Maximum atomic spin moment and density of states near the Fermi level for crystals of space group Pmm2 that contain oxygen

For 7 crystals of space group Pmm2 that contain oxygen, the maximum atomic spin moment and density of states near the Fermi level below were calculated with r2SCAN using VASP 6.6.1. Before these calculations, each structure was relaxed with PBE.

```
crystal    max. spin moment of an atom (μB)  DOS within 0.2 eV of the Fermi level (states/eV per atom)
TaFePb2O6                              4.10                                                      0.085
Ca2NbFeO6                              3.98                                                      0.100
Ba2NbFeO6                              3.98                                                      0.136
FeRuSb2O6                              3.71                                                      0.676
TiRuPb2O6                              1.41                                                      0.139
KTiTeO                                 0.93                                                      0.193
AlRuBi2O6                              0.82                                                      0.200
```

Crystals with a larger maximum atomic spin moment mostly have a lower density of states near the Fermi level. FeRuSb2O6 is an exception: its maximum atomic spin moment is larger than that of KTiTeO (3.71 μB against 0.93 μB), yet its density of states near the Fermi level is higher (0.676 states/eV per atom against 0.193 states/eV per atom). The density of states near the Fermi level ranges from 0.085 states/eV per atom for TaFePb2O6 to 0.676 states/eV per atom for FeRuSb2O6.